Crystals that contain osmium, computed formation energy and volume per atom

This table covers 10 crystals that contain osmium. The columns give formation energy and volume per atom, calculated with PBE in CP2K 2026.2.

```
crystal	structure	formation energy (eV/atom)	volume per atom (Å³)
LuOs2	P6_3/mmc	-0.3396	17.438
SrCaOsH6	F-43m	-0.5767	11.549
MgOsO3	R-3c	-1.4919	10.628
Li2NbOsO6	R3	-1.9182	10.631
Na2OsSe4	P-62m	-0.3136	22.836
Al4RuOs	C2/m	-0.6032	13.987
RuOs3GeSn3	P1	0.4376	17.437
LuSc3Os8	P3m1	-0.3598	16.820
RbOs2O6	Fd-3m	-1.2784	14.700
Ru2Os2GeSn3	P1	0.3107	17.396
```

The formation energy is highest for RuOs3GeSn3 (0.4376 eV/atom) and lowest for Li2NbOsO6 (-1.9182 eV/atom). Crystals with a larger volume per atom mostly have a higher formation energy as well. LuOs2 does not follow this. Its volume per atom is larger than that of Ru2Os2GeSn3, 17.438 Å³ against 17.396 Å³. Yet its formation energy is lower: -0.3396 eV/atom against 0.3107 eV/atom. The crystals that contain oxygen number 3. Their formation energy is -1.5628 eV/atom on average, against -0.2064 eV/atom for the others.